Computed change in volume per atom and gap between filled and empty levels of point defects in crystals that contain chlorine

This entry collects change in volume per atom and gap between filled and empty levels of 10 point defects in crystals that contain chlorine, each obtained with r2SCAN in the unnamed plane-wave code.

```
crystal	crystal structure	defect	change in volume (%)	gap between filled and empty levels (eV)
Li6BrClO2	P4/mmm	Mn-doped, cell of 30 atoms	3.8	0.99
Cd2AgCCl	P4mm	P-doped, cell of 40 atoms	3.7	0.00
KClO3	P2_1/m	Te-doped, cell of 40 atoms	2.5	1.03
LaClO	P4/nmm	I-doped, cell of 48 atoms	1.8	4.41
Na3ClO	Pm-3m	Br-doped, cell of 40 atoms	0.6	2.72
Cs2SnCl6	Fm-3m	Te-doped, cell of 36 atoms	0.5	2.70
SrCl2	fluorite	Hg-doped, cell of 48 atoms	0.1	3.59
K2PtCl4	P4/mmm	Pd-doped, cell of 28 atoms	0.0	1.69
AcCl3	P6_3/m	16.7% Sr	-0.2	0.00
Cs2TeCl6	Fm-3m	In-doped, cell of 36 atoms	-1.4	0.00
```

Knowing the change in volume per atom of a crystal here says little about its gap between filled and empty levels.